Crystals of two elements: calculated minimum direct gaps

For 20 crystals of two elements, the minimum direct gaps given below were calculated with G0W0@PBE using VASP 6.6.1. The structures used here had first been relaxed with PBEsol. The mean atomic mass is not a result of the calculations. It follows from the formula.

```
crystal     structure  minimum direct gap (eV)  mean atomic mass (u)
AlH3             R-3c                     4.71                   7.5
Be2C     antifluorite                     5.29                  10.0
BeS         rock salt                     5.20                  20.5
Na2O            Pn-3m                     1.33                  20.7
TiO2             Pbcn                     4.19                  26.6
TiO2           rutile                     3.25                  26.6
Sc2O3            R-3c                     6.55                  27.6
TiC       zinc blende                     0.75                  29.9
Na3As        P6_3/mmc                     0.67                  36.0
BAs       zinc blende                     4.11                  42.9
CdF2           rutile                     5.62                  50.1
NaBr        CsCl type                     5.96                  51.4
BiF3        ReO3 type                     4.90                  66.5
CsH         rock salt                     4.22                  67.0
HfO2         P4_2/mnm                     5.57                  70.2
HfO2         fluorite                     5.21                  70.2
SnS          wurtzite                     0.93                  75.4
BaO         rock salt                     3.12                  76.7
CsCl        CsCl type                     7.83                  84.2
AgBr      zinc blende                     2.23                  93.9
```

Among these crystals, Na3As has the smallest minimum direct gap, 0.67 eV, while that of CsCl is largest, 7.83 eV. The mean atomic mass does not follow the minimum direct gap in any clear way here. Be2C and HfO2 (fluorite) show that a similar minimum direct gap need not mean a similar mean atomic mass. The minimum direct gaps are 5.29 eV and 5.21 eV, the mean atomic masses 10.0 u and 70.2 u.